The table below lists the work function and surface energy of 6 films with (010) faces, calculated with LDA in SIESTA.

\begin{tabular}{lrrrr}
\hline
crystal & crystal structure & film & work function (eV) & surface energy (J/m²) \\
\hline
Cu2GeSe3(010) & Imm2 & 17.8 Å & 4.9 & 0.5 \\
NiGe(010) & Pnma & 3.4 Å & 4.9 & 1.8 \\
PdSi(010) & Pnma & 5.2 Å & 4.7 & 1.8 \\
Ga(010) & Cmce & 15.3 Å & 4.7 & 1.2 \\
Nb2AsP(010) & Imm2 & 6.8 Å & 4.6 & 2.9 \\
TiNbMo2(010) & Imm2 & 4.4 Å & 4.2 & 2.9 \\
\hline
\end{tabular}

The surface energy and the work function tend to move in opposite directions: where the surface energy is higher, the work function is mostly smaller. The trend does not hold for NiGe(010) and Ga(010). Although the surface energy of NiGe(010) is higher, at 1.8 J/m² compared with 1.2 J/m², its work function is larger: 4.9 eV against 4.7 eV.